**Calculated ionisation energy and minimum direct gap for films that contain sulfur**

The following table covers 12 films that contain sulfur. It shows their calculated ionisation energy and minimum direct gap, obtained with HSE06 in VASP. The crystal structures were relaxed beforehand with PBEsol, a different method from the one used for these values.

```json
[
  {"crystal": "Cu2SnS3(010)", "crystal structure": "Cc", "film": "17.1 Å", "ionisation energy (eV)": 5.625, "minimum direct gap (eV)": 0.89},
  {"crystal": "Ge3TeSeS(010)", "crystal structure": "Cm", "film": "5.9 Å", "ionisation energy (eV)": 4.934, "minimum direct gap (eV)": 1.10},
  {"crystal": "Ge5Te2Se2S(010)", "crystal structure": "Cm", "film": "8.0 Å", "ionisation energy (eV)": 4.984, "minimum direct gap (eV)": 1.11},
  {"crystal": "GeSn2Te2S(11-20)", "crystal structure": "P3m1", "film": "8.4 Å", "ionisation energy (eV)": 4.869, "minimum direct gap (eV)": 1.15},
  {"crystal": "GeSnTeS(11-20)", "crystal structure": "R3m", "film": "8.3 Å", "ionisation energy (eV)": 4.950, "minimum direct gap (eV)": 1.18},
  {"crystal": "SnSeS(110)", "crystal structure": "I4_1md", "film": "7.9 Å", "ionisation energy (eV)": 6.339, "minimum direct gap (eV)": 1.53},
  {"crystal": "TiSnS4(110)", "crystal structure": "Imma", "film": "5.0 Å", "ionisation energy (eV)": 6.553, "minimum direct gap (eV)": 1.60},
  {"crystal": "VBS4(100)", "crystal structure": "I-4", "film": "5.0 Å", "ionisation energy (eV)": 6.417, "minimum direct gap (eV)": 1.63},
  {"crystal": "Pb3SeS2(11-20)", "crystal structure": "P-3m1", "film": "8.4 Å", "ionisation energy (eV)": 5.001, "minimum direct gap (eV)": 1.89},
  {"crystal": "ZrHfS4(010)", "crystal structure": "P2_1/m", "film": "7.5 Å", "ionisation energy (eV)": 5.995, "minimum direct gap (eV)": 2.06},
  {"crystal": "ZrTiS4(010)", "crystal structure": "P2_1/m", "film": "3.7 Å", "ionisation energy (eV)": 6.936, "minimum direct gap (eV)": 2.44},
  {"crystal": "ZnBeS2(11-20)", "crystal structure": "R3m", "film": "9.0 Å", "ionisation energy (eV)": 6.867, "minimum direct gap (eV)": 4.17}
]
```

ZnBeS2(11-20) has the largest minimum direct gap in the table, 4.17 eV. At the other end, Cu2SnS3(010) has the smallest minimum direct gap, 0.89 eV. For most crystals here, the ionisation energy and the minimum direct gap change in the same direction. A higher ionisation energy usually comes with a larger minimum direct gap. Cu2SnS3(010) and GeSn2Te2S(11-20) go against this tendency. Cu2SnS3(010) has the higher ionisation energy of the two (5.625 eV and 4.869 eV), but its minimum direct gap of 0.89 eV is smaller than that of GeSn2Te2S(11-20), which is 1.15 eV.